## Formation energy and minimum direct gap of crystals of three elements, a worked exercise

For this exercise we take 9 crystals of three elements and tabulate their formation energy and minimum direct gap. Every value was calculated with HSE06, using the unnamed code.

| crystal | structure | formation energy (eV/atom) | minimum direct gap (eV) |
|---|---|---|---|
| LaLuS3 | Pnma | −2.37 | 3.5 |
| MgZn3Se4 | Cm | −1.00 | 2.6 |
| NbBiO4 | Cmc2_1 | −2.12 | 4.0 |
| SrWS4 | I4_1/a | −1.03 | 2.1 |
| GaCuS2 | I-42d | −0.74 | 2.1 |
| Ag2SeO4 | Fddd | −0.49 | 2.6 |
| MgTiO3 | R-3 | −3.10 | 5.4 |
| Cs4TlCl5 | I4 | −1.89 | 5.3 |
| Sr3Al2O6 | I4/mmm | −2.98 | 3.9 |

As a general tendency, where the minimum direct gap is larger, the formation energy is lower. Compare Ag2SeO4 with SrWS4: Ag2SeO4 has the larger minimum direct gap, 2.6 eV as against 2.1 eV, and yet its formation energy (−0.49 eV/atom) is higher than that of SrWS4 (−1.03 eV/atom). Compare MgTiO3 and Cs4TlCl5. Their minimum direct gaps are nearly equal (5.4 eV and 5.3 eV), whereas the formation energy is −3.10 eV/atom for the one and −1.89 eV/atom for the other.